This table gathers the maximum shift of a host atom and defect formation energy of 16 point defects in crystals that contain sulfur, all computed at the SevenNet-l3i5+D3(BJ) level with SevenNet.

| crystal | crystal structure | defect | max. shift of a host atom (Å) | defect formation energy (eV) |
|---|---|---|---|---|
| Al2S3 | R-3c | F interstitial, cell of 31 atoms | 0.487 | -1.38 |
| BiSbS3 | C2 | S vacancy (next to 1 Bi and 1 Sb), cell of 29 atoms | 1.425 | 1.24 |
| MoSeS | P3m1 | Mo interstitial, cell of 37 atoms | 1.518 | 1.99 |
| GeSeS | I2_12_12_1 | Se-on-S antisite, cell of 36 atoms | 0.068 | 0.30 |
| Sr2SnS4 | Ama2 | S vacancy (3-fold site), cell of 27 atoms | 0.376 | 1.73 |
| SnS2 | CdI2 type | Sn interstitial, cell of 28 atoms | 0.337 | 2.49 |
| Mo2SeS3 | P3m1 | S vacancy (site 2 of 3), cell of 23 atoms | 0.076 | 3.13 |
| W2Mo2Se7S | P3m1 | S-on-Se antisite (site 2 of 7), cell of 36 atoms | 0.040 | -0.46 |
| Al2CS | Cm | Al vacancy (4-fold site), −1.6% biaxial strain in the (11-20) plane, cell of 31 atoms | 0.460 | 4.32 |
| ZrSeS | P3m1 | S vacancy, cell of 26 atoms | 0.295 | 3.09 |
| Zn2CdS3 | R3 | Cd vacancy (site 2 of 2), cell of 23 atoms | 0.263 | 3.61 |
| Zn5CdS6 | P3m1 | Li interstitial, cell of 37 atoms | 0.127 | -0.64 |
| HfSeS | – | Hf vacancy, sheet, cell of 35 atoms | 0.114 | 7.49 |
| W3MoS8 | Pmm2 | Li interstitial, cell of 25 atoms | 0.121 | -1.62 |
| TiSnSeS3 | P3m1 | O interstitial, cell of 37 atoms | 0.476 | -0.95 |
| Mo4Se7S | P3m1 | Mo vacancy (site 1 of 4), cell of 35 atoms | 0.091 | 3.56 |

In this table, the defect formation energy and the maximum shift of a host atom show no clear relation to each other. Among these crystals, the Mo interstitial in MoSeS has the largest maximum shift of a host atom, at 1.518 Å, and the S-on-Se antisite in W2Mo2Se7S the smallest, at 0.040 Å.

The defects considered here are neutral, and their energies refer to atoms exchanged with the pure elements.